Films that contain aluminium compared by density of states near the Fermi level and work function

For 9 films that contain aluminium, we calculated density of states near the Fermi level and work function with r2SCAN, using VASP. The results are given in the following table. The geometries were taken from an earlier relaxation with PBEsol.

```json
[
  {"crystal": "HfMnAl2Ge2(100)", "crystal structure": "–", "film": "8 Å, Hf at the surface", "DOS within 0.2 eV of the Fermi level (states/eV per atom)": 0.34, "work function (eV)": 3.47},
  {"crystal": "GaAlSb2(010)", "crystal structure": "Cm", "film": "11.0 Å", "DOS within 0.2 eV of the Fermi level (states/eV per atom)": 0.35, "work function (eV)": 4.34},
  {"crystal": "Al12Mo(001)", "crystal structure": "Im-3", "film": "11.3 Å", "DOS within 0.2 eV of the Fermi level (states/eV per atom)": 0.41, "work function (eV)": 4.10},
  {"crystal": "AlBAsN(010)", "crystal structure": "Cm", "film": "3.9 Å", "DOS within 0.2 eV of the Fermi level (states/eV per atom)": 0.43, "work function (eV)": 4.26},
  {"crystal": "TiAlNiRu(110)", "crystal structure": "P4mm", "film": "6.4 Å", "DOS within 0.2 eV of the Fermi level (states/eV per atom)": 0.44, "work function (eV)": 4.64},
  {"crystal": "Al3Cu2(101)", "crystal structure": "I4/mmm", "film": "5.4 Å", "DOS within 0.2 eV of the Fermi level (states/eV per atom)": 0.45, "work function (eV)": 4.35},
  {"crystal": "TiNbAlC(11-20)", "crystal structure": "P-3m1", "film": "7.7 Å", "DOS within 0.2 eV of the Fermi level (states/eV per atom)": 0.60, "work function (eV)": 3.37},
  {"crystal": "SrAl2(11-20)", "crystal structure": "P6/mmm", "film": "13.9 Å", "DOS within 0.2 eV of the Fermi level (states/eV per atom)": 0.65, "work function (eV)": 3.81},
  {"crystal": "Zr3Hf3Al2(0001)", "crystal structure": "–", "film": "10 Å, Hf at the surface", "DOS within 0.2 eV of the Fermi level (states/eV per atom)": 1.32, "work function (eV)": 4.25}
]
```

Among these crystals, TiAlNiRu(110) has the largest work function (4.64 eV), while TiNbAlC(11-20) has the smallest (3.37 eV). For these crystals, knowing the work function says little about the density of states near the Fermi level. The work function is almost equal for AlBAsN(010) (4.26 eV) and Zr3Hf3Al2(0001) (4.25 eV), whereas the density of states near the Fermi level is 0.43 states/eV per atom for the former and 1.32 states/eV per atom for the latter.